Survey of density and volume per atom across crystals of space group P6/mmm that contain fluorine

For each of 14 crystals of space group P6/mmm that contain fluorine, the density and volume per atom given in the table were obtained from PBE calculations carried out with the unnamed plane-wave code.

```json
[
  {"crystal": "YF5", "density (g/cm³)": 4.3, "volume per atom (Å³)": 12.0},
  {"crystal": "NaF2", "density (g/cm³)": 2.6, "volume per atom (Å³)": 13.1},
  {"crystal": "Si5F", "density (g/cm³)": 3.1, "volume per atom (Å³)": 14.1},
  {"crystal": "Pt2F", "density (g/cm³)": 15.4, "volume per atom (Å³)": 14.8},
  {"crystal": "Zn2F", "density (g/cm³)": 5.1, "volume per atom (Å³)": 16.1},
  {"crystal": "GeF5", "density (g/cm³)": 2.6, "volume per atom (Å³)": 18.0},
  {"crystal": "Ge4F", "density (g/cm³)": 5.3, "volume per atom (Å³)": 19.4},
  {"crystal": "Li3SeF", "density (g/cm³)": 1.9, "volume per atom (Å³)": 21.2},
  {"crystal": "Y2Si2F", "density (g/cm³)": 3.5, "volume per atom (Å³)": 23.8},
  {"crystal": "LaScF2", "density (g/cm³)": 3.6, "volume per atom (Å³)": 25.6},
  {"crystal": "Lu3F2", "density (g/cm³)": 6.9, "volume per atom (Å³)": 27.3},
  {"crystal": "TaNb3F2", "density (g/cm³)": 5.0, "volume per atom (Å³)": 27.3},
  {"crystal": "Bi3F", "density (g/cm³)": 9.0, "volume per atom (Å³)": 29.8},
  {"crystal": "Y3Zr2F", "density (g/cm³)": 3.1, "volume per atom (Å³)": 41.5}
]
```

Within this set, the volume per atom offers no reliable guide to the density. The relation used here is that the density is the mean atomic mass, in u, divided by the volume per atom, in Å³, with a factor of 1.6605 for the conversion to g/cm³. Of all entries, Y3Zr2F has the largest volume per atom and YF5 the smallest volume per atom, at 41.5 Å³ and 12.0 Å³ respectively.